## Basal-plane phonon-limited resistivity at 300 K, electron mean free path at 300 K, Fermi velocity and lattice parameter c of crystals of the WC type

The basal-plane phonon-limited resistivity at 300 K, electron mean free path at 300 K, Fermi velocity and lattice parameter c of 14 crystals of the WC type, calculated at the r2SCAN level with the unnamed code, are listed in the table.

| crystal | basal-plane phonon-limited resistivity at 300 K (μΩ cm) | electron mean free path at 300 K (nm) | mean Fermi velocity (×10⁵ m/s) | c (Å) |
|---|---|---|---|---|
| GaAg | 13 | 9.23 | 12.2 | 4.40 |
| CuAg | 4 | 20.91 | 11.6 | 4.38 |
| LiAg | 6 | 15.55 | 10.6 | 4.44 |
| LiPt | 3 | 25.85 | 9.3 | 4.20 |
| CuPt | 4 | 19.96 | 7.9 | 4.28 |
| AlNi | 7 | 23.05 | 6.5 | 3.80 |
| MoP | 13 | 10.65 | 6.4 | 3.18 |
| MoC | 8 | 22.61 | 5.8 | 2.82 |
| IrRu | 9 | 6.52 | 5.7 | 4.32 |
| WGe | 24 | 18.01 | 5.1 | 3.55 |
| RhRu | 10 | 5.48 | 4.7 | 4.30 |
| PtRu | 24 | 2.72 | 3.7 | 4.38 |
| TiAl | 38 | 2.49 | 3.1 | 4.63 |
| CuIr | 19 | 3.32 | 3.1 | 4.29 |

Among the crystals listed, TiAl exhibits the highest basal-plane phonon-limited resistivity at 300 K, at 38 μΩ cm, while LiPt exhibits the lowest, at 3 μΩ cm. A broad inverse correlation between basal-plane phonon-limited resistivity at 300 K and electron mean free path at 300 K is observed, with a higher basal-plane phonon-limited resistivity at 300 K mostly going together with a shorter electron mean free path at 300 K. One counterexample is found in WGe, whose basal-plane phonon-limited resistivity at 300 K is higher than that of RhRu (24 μΩ cm against 10 μΩ cm) while its electron mean free path at 300 K is longer (18.01 nm against 5.48 nm).